Computed mean nearest-neighbour distance, work function, density of states near the Fermi level and surface energy of selected films that contain cobalt

For 7 films that contain cobalt, the mean nearest-neighbour distance, work function, density of states near the Fermi level and surface energy given here were calculated with PBE, using GPAW.

```
crystal,crystal structure,film,mean nearest-neighbour distance (Å),work function (eV),DOS within 0.2 eV of the Fermi level (states/eV per atom),surface energy (J/m²)
TaCo3(111),Cu3Au type,6.3 Å,2.5254,4.93,1.795,2.77
Al2Co(001),P2/m,19.0 Å,2.4920,4.40,0.587,1.64
Ga3CoCu(11-20),P3m1,8.2 Å,2.4292,4.57,0.478,1.11
CoAuAs2(11-20),P-3m1,5.8 Å,2.4104,4.91,0.848,0.77
CoPtW2P2(100),Pmn2_1,4.0 Å,2.3602,4.97,1.042,1.80
CoCuAs4(110),P-1,8.7 Å,2.3405,4.90,0.598,0.44
LaCo2Ge2(101),I4/mmm,3.8 Å,2.2835,4.21,0.472,1.34
```

The highest density of states near the Fermi level in the table belongs to TaCo3(111) (1.795 states/eV per atom), the lowest to LaCo2Ge2(101) (0.472 states/eV per atom). Taken as a whole, the data suggest that a higher density of states near the Fermi level is usually accompanied by a larger work function. An exception is TaCo3(111) compared with CoPtW2P2(100): its density of states near the Fermi level is higher, 1.795 states/eV per atom against 1.042 states/eV per atom, yet its work function, 4.93 eV, is smaller than the 4.97 eV of CoPtW2P2(100).